Longitudinal speed of sound and elastic constant C11 for a set of crystals that contain yttrium

This table collects longitudinal speed of sound and elastic constant C11 for 6 crystals that contain yttrium, each calculated with PET-OMAD-S in UPET.

```
crystal,longitudinal speed of sound (km/s),C11 (GPa)
CsYTe2 (R-3m),3.1,49
YSc3Sb4 (R-3m),4.5,113
YPd2Pb (Heusler),3.6,122
YInPd2 (Heusler),4.1,140
Y2Sc2GaN5 (I4/mmm),7.8,336
LuYCo6B4 (P6/mmm),6.4,366
```

As a rule, the entries with a higher longitudinal speed of sound are also those with a higher elastic constant C11. The trend does not hold for YSc3Sb4 and YPd2Pb. Although the longitudinal speed of sound of YSc3Sb4 is higher (4.5 km/s versus 3.6 km/s), its elastic constant C11 is lower (113 GPa versus 122 GPa). LuYCo6B4 and CsYTe2 mark the two ends of the range in elastic constant C11, with 366 GPa and 49 GPa.